**Films with (110) faces: mean nearest-neighbour distance and ionisation energy**

Below are the mean nearest-neighbour distance and ionisation energy of 9 films with (110) faces. Each value was computed with r2SCAN in the unnamed plane-wave code.

| crystal | crystal structure | film | mean nearest-neighbour distance (Å) | ionisation energy (eV) |
|---|---|---|---|---|
| SiGeO4(110) | C222_1 | 10.0 Å | 1.650 | 8.4 |
| MgZn2O3(110) | Cmc2_1 | 9.7 Å | 1.913 | 5.8 |
| Ag2O3(110) | Fdd2 | 16.2 Å | 1.983 | 6.4 |
| MgZn4O5(110) | I4/mmm | 8.5 Å | 2.112 | 5.1 |
| InAgSe2(110) | I-42d | 8.6 Å | 2.565 | 5.9 |
| CdSe(110) | zinc blende | 4.4 Å | 2.575 | 6.0 |
| LaNiBi(110) | half-Heusler | 7.0 Å | 2.729 | 3.5 |
| GaBi(110) | zinc blende | 13.4 Å | 2.740 | 4.1 |
| Rb2Se(110) | antifluorite | 23.0 Å | 3.447 | 3.5 |

With some exceptions, the crystals with higher ionisation energies are those with smaller mean nearest-neighbour distances. The tendency does not hold for CdSe(110) and MgZn2O3(110). The ionisation energy of CdSe(110), 6.0 eV, is higher than that of MgZn2O3(110), 5.8 eV, but its mean nearest-neighbour distance, 2.575 Å, is larger than the 1.913 Å of MgZn2O3(110). The 4 crystals that contain oxygen have a mean ionisation energy of 6.4 eV. For the others the mean is 4.6 eV.